Table of minimum direct gaps for crystals that contain boron

SIESTA was used with AM05 to calculate the minimum direct gaps of 8 crystals that contain boron. The table gives the results. Before these calculations, the structures had been relaxed with PBE. The mean atomic mass was worked out from the formula. The calculations did not produce it. Calculations of this kind do not show whether all these crystals can be made. Some exist only on paper.

```
crystal	structure	minimum direct gap (eV)	mean atomic mass (u)
B3SbAsP	P3m1	1.47	43.35
Al3B2As3P2	R3m	0.77	38.93
Y3Al2BN6	P3m1	1.95	34.63
CaSnB2O6	R-3	3.94	27.64
Al3BN4	Pm	4.23	18.47
Sc3Al2BN6	P3m1	2.67	23.64
AlGaBN3	P3m1	3.12	24.92
Al2GaBN4	Pm	3.27	23.82
```

Where the mean atomic mass is higher, the minimum direct gap is mostly smaller. CaSnB2O6 is an exception. Its mean atomic mass is higher than that of Sc3Al2BN6, 27.64 u against 23.64 u. Yet its minimum direct gap is larger, 3.94 eV against 2.67 eV. Al3BN4 has the largest minimum direct gap in the table, at 4.23 eV. Al3B2As3P2 has the smallest, at 0.77 eV.